**Point defects in crystals that contain silicon compared by change in volume per atom, distance to the site's neighbours and substitution energy**

Using r2SCAN as implemented in the unnamed code, we obtain the change in volume per atom, distance to the site's neighbours and substitution energy of 8 point defects in crystals that contain silicon, shown in the table.

| crystal | crystal structure | defect | change in volume (%) | mean distance to neighbours (Å) | substitution energy (eV) |
|---|---|---|---|---|---|
| SiC | zinc blende | Cd-doped, cell of 54 atoms | 1.9 | 2.16 | 6.0 |
| VSiC2 | P3m1 | Bi-doped, cell of 48 atoms | 2.6 | 2.31 | 4.1 |
| Ni3Si | Cu3Au type | Bi-doped, cell of 32 atoms | 3.8 | 2.59 | 3.3 |
| WSi2 | I4/mmm | Ru-doped, cell of 27 atoms | 1.3 | 2.62 | 3.1 |
| Ti3PtSi4 | Pm | Mo-doped, cell of 32 atoms | -0.4 | 2.60 | 1.0 |
| ZnSiP2 | I-42d | Ge-doped, cell of 32 atoms | 0.6 | 2.32 | 0.5 |
| Mg2Si | antifluorite | Sn-doped, cell of 48 atoms | 1.3 | 2.85 | 0.0 |
| Si5Ge6Pb | P3m1 | P-doped, cell of 36 atoms | -0.3 | 2.53 | -0.3 |

With 6.0 eV, Cd-doped SiC tops the table in substitution energy, and P-doped Si5Ge6Pb comes last with -0.3 eV. In most cases, the crystal with the higher substitution energy also has the larger change in volume per atom. The tendency does not hold for Cd-doped SiC and Bi-doped Ni3Si. With a substitution energy of 6.0 eV, Cd-doped SiC exceeds Bi-doped Ni3Si (3.3 eV) in this respect, but its change in volume per atom of 1.9 % is smaller than that of Bi-doped Ni3Si, which is 3.8 %. We treat the defects as neutral and take the pure elements as the reservoirs for exchanged atoms.